VASP was used to calculate band gaps at the rSCAN level for 13 crystals of space group Cm that contain germanium, and the table reports the values obtained. Atomic positions and cell parameters were taken from a preceding r2SCAN relaxation. Unlike the other quantities, the mean atomic mass requires no calculation of the crystal. It is fixed by the formula.

\begin{tabular}{lrr}
\hline
crystal & band gap (eV) & mean atomic mass (u) \\
\hline
Ge2BiSbTe5 & 0.2 & 123.78 \\
WSiGe & 0.0 & 94.85 \\
Sc2Ge2Te4Se & 0.7 & 91.62 \\
ZrHf2GeO8 & 4.2 & 54.07 \\
SiGe & 0.7 & 50.36 \\
V2Mo2Si7Ge & 0.0 & 46.92 \\
HfIn4Si2GeO14 & 3.1 & 45.03 \\
Si5GePbC5 & 0.0 & 40.03 \\
Ge5C7 & 0.0 & 37.27 \\
HfGa4Si2GeO14 & 3.6 & 36.83 \\
ZrTi2GeO8 & 2.9 & 32.30 \\
Si6GeC & 0.0 & 31.64 \\
HfAl4Si2GeO14 & 4.6 & 29.05 \\
\hline
\end{tabular}

The band gap falls step by step along HfAl4Si2GeO14 4.6 eV, HfGa4Si2GeO14 3.6 eV, HfIn4Si2GeO14 3.1 eV, where only one element changes, each time to the element below it in the same group. The values of mean atomic mass and band gap in the table are not related in a clear way. Ge5C7 and HfGa4Si2GeO14 have nearly the same mean atomic mass (37.27 u and 36.83 u) but clearly different band gaps (0.0 eV and 3.6 eV). Averaged over the 5 crystals that contain oxygen, the band gap is 3.7 eV. Averaged over the rest, it is 0.2 eV.